We ran r2SCAN calculations in GPAW 26.7.0 on 9 crystals of space group P-31m and collected their minimum direct gaps in the table below. Keep in mind that the geometries were taken from a PBEsol relaxation done beforehand. Keep in mind that the mean atomic mass is fixed by the formula and is not an output of the calculations.

```
crystal	mean atomic mass (u)	minimum direct gap (eV)
Al2MoO6	27.32	2.4
Li2HfF6	34.04	8.5
SrAs2O6	37.05	4.5
CdAs2O6	39.81	3.2
In2MoO6	46.84	2.4
HgAs2O6	49.60	2.1
PbAs2O6	50.34	3.1
La2MoO6	52.20	2.0
Tl2MoO6	66.74	1.5
```

The largest minimum direct gap belongs to Li2HfF6, with 8.5 eV, and the smallest minimum direct gap to Tl2MoO6, with 1.5 eV. The minimum direct gap and the mean atomic mass mostly move in opposite directions here, with a few crystals out of step. Take CdAs2O6 (minimum direct gap 3.2 eV, mean atomic mass 39.81 u) and Al2MoO6 (minimum direct gap 2.4 eV, mean atomic mass 27.32 u). The first has the larger minimum direct gap, but its mean atomic mass is higher, which goes against the trend.